### Calculated density, volume per atom and band gap of crystals of four elements

Each row holds one of 12 crystals of four elements. The columns give the density, volume per atom and band gap, calculated with optPBE-vdW in VASP.

```
crystal               density (g/cm³)  volume per atom (Å³)  band gap (eV)
TiAlMo2C2 (P6_3/mmc)            6.541                  12.3           0.00
Ca2ScBiO6 (R-3)                 5.222                  13.7           2.03
CaCoNiSi2 (I-4m2)               4.624                  15.4           0.00
LaGaAu2O4 (C2/m)                8.539                  16.2           0.97
LaScAu2O4 (C2/m)                7.856                  17.0           2.41
Zn3Be2Se4S (I-4m2)              4.534                  20.6           1.82
ZrMoTe2S2 (P-6m2)               5.949                  23.6           0.00
ScGe2BiS5 (R3m)                 4.310                  24.0           0.19
Cu4SiGeTe6 (Cm)                 5.586                  27.8           0.00
ZnInPTe (R3m)                   4.970                  28.3           0.24
In3SbAsP (Cm)                   5.107                  31.0           0.00
Y3AgAs2Te2 (P-4m2)              5.022                  32.2           1.00
```

These data show no clear dependence of the volume per atom on the band gap. Split the table by whether the crystals contain oxygen. The 3 that do have a mean band gap of 1.80 eV. The others average 0.36 eV.